We have now calculated the work function, density of states near the Fermi level and net spin moment per atom for 9 films with (010) faces that contain cobalt, using LDA in SIESTA 5.4.2, and the results are collected in the table. For the geometry, we relied on structures relaxed earlier with PBEsol.

| crystal | crystal structure | film | work function (eV) | DOS within 0.2 eV of the Fermi level (states/eV per atom) | net moment per atom (μB) |
|---|---|---|---|---|---|
| FeCo(010) | Cmme | 7.9 Å | 4.996 | 1.2 | 2.13 |
| Co3PdPt2O6(010) | C2/m | 12.7 Å | 4.759 | 0.5 | 0.10 |
| CrCo2Pd3O6(010) | C2/m | 12.8 Å | 4.768 | 0.5 | 0.32 |
| MnCoSi(010) | Pnma | 7.2 Å | 4.738 | 0.8 | 1.20 |
| TiTaAl3Co(010) | Amm2 | 3.8 Å | 3.808 | 0.8 | 0.00 |
| Fe3CoNiPd(010) | Amm2 | 7.3 Å | 4.582 | 1.1 | 1.81 |
| Co3B(010) | Pnma | 9.8 Å | 4.096 | 1.3 | 0.83 |
| MnFe2Co2(010) | Imm2 | 3.5 Å | 4.582 | 1.4 | 2.44 |
| MnCoP(010) | Pnma | 3.4 Å | 4.585 | 0.9 | 1.09 |

None of the other crystals reaches the net spin moment per atom of MnFe2Co2(010), which is 2.44 μB, and none goes below that of TiTaAl3Co(010), which is 0.00 μB. On the whole, the net spin moment per atom follows the density of states near the Fermi level upward, although some crystals may not fit the trend. Compare TiTaAl3Co(010) with CrCo2Pd3O6(010). The density of states near the Fermi level is higher for TiTaAl3Co(010) (0.8 states/eV per atom against 0.5 states/eV per atom), but the net spin moment per atom of TiTaAl3Co(010) is smaller (0.00 μB against 0.32 μB).